## Films that contain titanium: work function and density of states near the Fermi level

All values in the table below are results of calculations with rev-vdW-DF2 in CP2K. They give the work function and density of states near the Fermi level of 13 films that contain titanium. The crystal structures had previously been relaxed with PBEsol.

| crystal | crystal structure | film | work function (eV) | DOS within 0.2 eV of the Fermi level (states/eV per atom) |
|---|---|---|---|---|
| Ti2N(001) | I4_1/amd | 8.8 Å | 3.72 | 0.563 |
| Hf2TiN3(001) | Immm | 4.7 Å | 3.80 | 0.730 |
| HfTiN(010) | Cmmm | 3.7 Å | 3.85 | 0.980 |
| Ti2SeS(100) | Imm2 | 8.2 Å | 3.93 | 0.794 |
| TiSe(11-20) | – | 8 Å, Se at the surface | 3.98 | 0.815 |
| Ti5Te2Se3(11-20) | – | 8 Å, Te at the surface | 4.16 | 0.900 |
| TiGaSb(100) | Fdd2 | 6.6 Å | 4.27 | 0.873 |
| TiWSi2Ge2(110) | F222 | 8.2 Å | 4.28 | 0.595 |
| TiVC2(001) | – | 8 Å, Ti at the surface | 4.29 | 0.351 |
| Ti2CN(10-10) | R-3m | 4.3 Å | 4.52 | 0.784 |
| Ti2ZnPd(110) | P4/mmm | 6.8 Å | 4.52 | 1.599 |
| ZrTi3(0001) | P6_3/mmc | 7.0 Å | 4.58 | 1.858 |
| TiNbSi2Ge2(110) | F222 | 4.2 Å | 4.72 | 0.475 |

A relation between the density of states near the Fermi level and the work function is not apparent from these data. Of the crystals listed, 4 contain nitrogen. Their mean work function is 3.97 eV, while that of the others is 4.30 eV. The work function ranges from 3.72 eV for Ti2N(001) to 4.72 eV for TiNbSi2Ge2(110).